### Substitution energy, change in volume per atom and distance to the site's neighbours for strontium-doped crystals

For 6 strontium-doped crystals, the table shows substitution energy, change in volume per atom and distance to the site's neighbours. These are results of PET-OMat-S calculations run in UPET.

```
crystal     crystal structure                      defect  substitution energy (eV)  change in volume (%)  mean distance to neighbours (Å)
Ca2NbBiO6                Amm2  Sr-doped, cell of 40 atoms                     0.018                   0.9                             2.52
CsRbSb2O6               Fm-3m  Sr-doped, cell of 40 atoms                    −4.824                   0.4                             2.81
ThSc3As4                Pm-3m  Sr-doped, cell of 32 atoms                     0.991                   0.2                             2.86
Ba3Zr2HfO9             P4/mmm  Sr-doped, cell of 30 atoms                     0.073                  −1.0                             2.96
K2Na3Br5               I4/mmm  Sr-doped, cell of 50 atoms                    −0.529                   0.2                             3.04
AcBa3                P6_3/mmc  Sr-doped, cell of 24 atoms                    −0.003                  −0.6                             4.29
```

- Broadly, as the distance to the site's neighbours rises here, the change in volume per atom falls.
- Sr-doped K2Na3Br5 goes against this. Its distance to the site's neighbours is larger than that of Sr-doped Ba3Zr2HfO9 (3.04 Å against 2.96 Å), yet its change in volume per atom is larger (0.2 % against −1.0 %).
- Sr-doped AcBa3 has the largest distance to the site's neighbours in the table, at 4.29 Å, and Sr-doped Ca2NbBiO6 the smallest, at 2.52 Å.

Defect energies here are for neutral defects, with atoms exchanged with the pure elements.